The table lists the density of states near the Fermi level, maximum zone-centre phonon frequency without LO shift and volume per atom of 12 crystals of two elements, calculated with r2SCAN in VASP 6.6.1. The mean atomic mass is not a calculated result. It follows from the formula.

```json
[
  {"crystal": "LaHg3 (Cu3Au type)", "DOS within 0.2 eV of the Fermi level (states/eV per atom)": 1.05, "mean atomic mass (u)": 185.2, "max. phonon at Γ, no LO shift (cm⁻¹)": 93.79, "volume per atom (Å³)": 26.8},
  {"crystal": "InAu2 (I4/mmm)", "DOS within 0.2 eV of the Fermi level (states/eV per atom)": 0.31, "mean atomic mass (u)": 169.6, "max. phonon at Γ, no LO shift (cm⁻¹)": 148.60, "volume per atom (Å³)": 19.4},
  {"crystal": "HfIr3 (Cu3Au type)", "DOS within 0.2 eV of the Fermi level (states/eV per atom)": 0.64, "mean atomic mass (u)": 188.8, "max. phonon at Γ, no LO shift (cm⁻¹)": 175.53, "volume per atom (Å³)": 15.3},
  {"crystal": "SbAs (R3m)", "DOS within 0.2 eV of the Fermi level (states/eV per atom)": 0.07, "mean atomic mass (u)": 98.3, "max. phonon at Γ, no LO shift (cm⁻¹)": 197.42, "volume per atom (Å³)": 26.5},
  {"crystal": "MgSn (rock salt)", "DOS within 0.2 eV of the Fermi level (states/eV per atom)": 0.58, "mean atomic mass (u)": 71.5, "max. phonon at Γ, no LO shift (cm⁻¹)": 207.24, "volume per atom (Å³)": 26.1},
  {"crystal": "FePd3 (Cu3Au type)", "DOS within 0.2 eV of the Fermi level (states/eV per atom)": 0.60, "mean atomic mass (u)": 93.8, "max. phonon at Γ, no LO shift (cm⁻¹)": 218.14, "volume per atom (Å³)": 14.4},
  {"crystal": "BaAl2 (cubic Laves)", "DOS within 0.2 eV of the Fermi level (states/eV per atom)": 0.52, "mean atomic mass (u)": 63.8, "max. phonon at Γ, no LO shift (cm⁻¹)": 242.19, "volume per atom (Å³)": 25.6},
  {"crystal": "TiSi (P4/nmm)", "DOS within 0.2 eV of the Fermi level (states/eV per atom)": 0.94, "mean atomic mass (u)": 38.0, "max. phonon at Γ, no LO shift (cm⁻¹)": 282.46, "volume per atom (Å³)": 15.0},
  {"crystal": "FeNi3 (Cu3Au type)", "DOS within 0.2 eV of the Fermi level (states/eV per atom)": 0.60, "mean atomic mass (u)": 58.0, "max. phonon at Γ, no LO shift (cm⁻¹)": 289.03, "volume per atom (Å³)": 10.8},
  {"crystal": "MnFe2 (CdI2 type)", "DOS within 0.2 eV of the Fermi level (states/eV per atom)": 1.60, "mean atomic mass (u)": 55.5, "max. phonon at Γ, no LO shift (cm⁻¹)": 296.22, "volume per atom (Å³)": 10.1},
  {"crystal": "Al3Cu2 (P-3m1)", "DOS within 0.2 eV of the Fermi level (states/eV per atom)": 0.22, "mean atomic mass (u)": 41.6, "max. phonon at Γ, no LO shift (cm⁻¹)": 360.58, "volume per atom (Å³)": 14.5},
  {"crystal": "Sn5C3 (P-43m)", "DOS within 0.2 eV of the Fermi level (states/eV per atom)": 0.17, "mean atomic mass (u)": 78.7, "max. phonon at Γ, no LO shift (cm⁻¹)": 479.66, "volume per atom (Å³)": 20.3}
]
```

The extremes of maximum zone-centre phonon frequency without LO shift are Sn5C3 with 479.66 cm⁻¹ and LaHg3 with 93.79 cm⁻¹. The maximum zone-centre phonon frequency without LO shift tends to fall as the mean atomic mass rises. The tendency does not hold for Sn5C3 and TiSi. Although Sn5C3 has the higher mean atomic mass of the two (78.7 u, 38.0 u), its maximum zone-centre phonon frequency without LO shift of 479.66 cm⁻¹ is higher than the 282.46 cm⁻¹ of TiSi.